# Computed minimum direct gap and volume per atom for crystals of space group Fddd

For this sheet I ran PBEsol calculations in VASP on 16 crystals of space group Fddd. The table gives the resulting minimum direct gap and volume per atom. I did not calculate the mean atomic mass. It is fixed by the chemical formula alone.

```
crystal	minimum direct gap (eV)	volume per atom (Å³)	mean atomic mass (u)
K2VAgTe4	0.6	32.8	93.4
Cs2TaAgS4	2.6	31.5	85.4
Cs2Pd3Se4	1.2	28.3	100.1
Rb2LiVS4	1.5	27.0	44.6
K2VAgS4	1.4	25.2	45.7
K2LiVS4	1.5	24.9	33.0
Rb2Pd3S4	1.3	24.1	68.7
SnO2	2.0	22.9	50.2
GeO2	3.3	16.5	34.9
BiOF	3.1	15.4	81.3
K3Ca2SbO6	2.9	14.8	34.6
SiO2	5.6	13.9	20.0
Ag2SO4	1.4	13.5	44.5
InOF	1.4	12.7	49.9
Na2SO4	5.1	12.6	20.3
Li2SO4	6.1	10.0	15.7
```

In this table K2VAgTe4 has the largest volume per atom, 32.8 Å³, and Li2SO4 the smallest, 10.0 Å³. In most cases, the crystal with the higher mean atomic mass also has the larger volume per atom. One counterexample is InOF compared with K2LiVS4. Its mean atomic mass is higher (49.9 u versus 33.0 u), while its volume per atom is smaller (12.7 Å³ versus 24.9 Å³). I average the volume per atom separately: 14.7 Å³ for the 9 crystals that contain oxygen, and 27.7 Å³ for the rest. For SnO2 the mean atomic mass is 50.2 u, for InOF it is 49.9 u, nearly the same value. The volume per atom, in contrast, is 22.9 Å³ for SnO2 and 12.7 Å³ for InOF. In the series SiO2 13.9 Å³, GeO2 16.5 Å³, SnO2 22.9 Å³, one element moves down its group and the volume per atom increases every time.

Some of these crystals exist only on paper, and calculations like mine do not show which of them can be made.